Crystals that contain cerium: maximum atomic spin moment and density of states near the Fermi level

Listed below are 7 crystals that contain cerium together with their maximum atomic spin moment and density of states near the Fermi level, as obtained from calculations with PBEsol in ABINIT 10.8.3. The mean atomic mass in the table is not a calculated result but follows directly from the chemical formula.

\begin{tabular}{lrrr}
\hline
crystal & max. spin moment of an atom (μB) & DOS within 0.2 eV of the Fermi level (states/eV per atom) & mean atomic mass (u) \\
\hline
CeGaO3 (cubic perovskite) & 0.97 & 1.802 & 52 \\
CeMg2 (cubic Laves) & 0.84 & 2.863 & 63 \\
Ce2SO2 (P-3m1) & 0.83 & 2.112 & 69 \\
CeTe (rock salt) & 0.77 & 3.821 & 134 \\
CeAlSi (I4\_1md) & 0.68 & 2.011 & 65 \\
CeSi (Pnma) & 0.43 & 3.206 & 84 \\
Ce2AsP (R-3m) & 0.41 & 2.295 & 97 \\
\hline
\end{tabular}

The maximum atomic spin moment ranges from 0.41 μB for Ce2AsP to 0.97 μB for CeGaO3. In general, the maximum atomic spin moment is smaller where the mean atomic mass is higher. The trend does not hold for all pairs. The mean atomic mass of CeTe is higher than that of CeSi (134 u against 84 u), but its maximum atomic spin moment is larger (0.77 μB against 0.43 μB).